# Crystals that contain zirconium and their net spin moment per atom and formation energy

The numbers below are calculated, not measured. They give net spin moment per atom and formation energy for 8 crystals that contain zirconium, from PBEsol runs in Quantum ESPRESSO. The mean atomic mass follows from the formula alone. The calculations don't give it.

```json
[
  {"crystal": "ZrMn2", "structure": "P6_3/mmc", "mean atomic mass (u)": 67.0, "net moment per atom (μB)": 0.340, "formation energy (eV/atom)": -0.2322},
  {"crystal": "Zr2VN", "structure": "P6_3/mmc", "mean atomic mass (u)": 61.8, "net moment per atom (μB)": 0.316, "formation energy (eV/atom)": -0.7396},
  {"crystal": "ZrHfCoNi3Si4", "structure": "P2", "mean atomic mass (u)": 61.7, "net moment per atom (μB)": 0.082, "formation energy (eV/atom)": -0.8424},
  {"crystal": "ZrRu2N3", "structure": "I4/mmm", "mean atomic mass (u)": 55.9, "net moment per atom (μB)": 0.200, "formation energy (eV/atom)": -0.2714},
  {"crystal": "ZrMnO3", "structure": "R-3", "mean atomic mass (u)": 38.8, "net moment per atom (μB)": 0.000, "formation energy (eV/atom)": -2.5826},
  {"crystal": "KZr2TiO6", "structure": "Amm2", "mean atomic mass (u)": 36.5, "net moment per atom (μB)": 0.098, "formation energy (eV/atom)": -2.8057},
  {"crystal": "Zr2MnMoB8", "structure": "Pmmm", "mean atomic mass (u)": 35.0, "net moment per atom (μB)": 0.266, "formation energy (eV/atom)": -0.6721},
  {"crystal": "ZrVO4", "structure": "P-4m2", "mean atomic mass (u)": 34.4, "net moment per atom (μB)": 0.167, "formation energy (eV/atom)": -2.7845}
]
```

ZrMnO3 has the smallest net spin moment per atom here, 0.000 μB. At the other end is ZrMn2, with 0.340 μB. There is a rough trend. A higher formation energy mostly comes with a larger net spin moment per atom. ZrHfCoNi3Si4 and ZrVO4 go against this. ZrHfCoNi3Si4 has the higher formation energy of the two (-0.8424 eV/atom against -2.7845 eV/atom), but its net spin moment per atom is smaller: 0.082 μB against 0.167 μB. ZrRu2N3 does not follow the tendency either, compared with Zr2VN. Its formation energy is higher, at -0.2714 eV/atom against -0.7396 eV/atom. Its net spin moment per atom is smaller, though, at 0.200 μB against 0.316 μB. Of these crystals, 3 contain oxygen. Their mean net spin moment per atom is 0.088 μB, against 0.241 μB for the rest.

The calculations say nothing about whether each crystal can be made. Some of them exist only on paper.